**Table of formation energy, mean nearest-neighbour distance, bulk modulus and shear modulus, crystals of space group Imma**

The table lists the formation energy, mean nearest-neighbour distance, bulk modulus and shear modulus of 6 crystals of space group Imma, calculated with PET-MAD-S 1.6 in UPET.

\begin{tabular}{lrrrr}
\hline
crystal & formation energy (eV/atom) & mean nearest-neighbour distance (Å) & bulk modulus (GPa) & shear modulus (GPa) \\
\hline
Si2Sn & 0.1450 & 2.4552 & 67.7 & 37.70 \\
TiSnS4 & -0.9997 & 2.4703 & 46.5 & 29.45 \\
HfSnS4 & -1.1416 & 2.5593 & 44.4 & 27.60 \\
ZrSnS4 & -1.1415 & 2.5718 & 43.0 & 25.85 \\
CdCuAg & 0.0618 & 2.6804 & 88.8 & 28.85 \\
ZrAlAu & -0.6307 & 2.7908 & 123.5 & 70.55 \\
\hline
\end{tabular}

Where the formation energy is higher, the bulk modulus is usually higher too. One case against the trend: for Si2Sn the formation energy is 0.1450 eV/atom and the bulk modulus is 67.7 GPa, for ZrAlAu the formation energy is −0.6307 eV/atom and the bulk modulus is 123.5 GPa. The higher formation energy here comes with the lower bulk modulus. Si2Sn has the highest formation energy in the table (0.1450 eV/atom), and HfSnS4 has the lowest formation energy (−1.1416 eV/atom).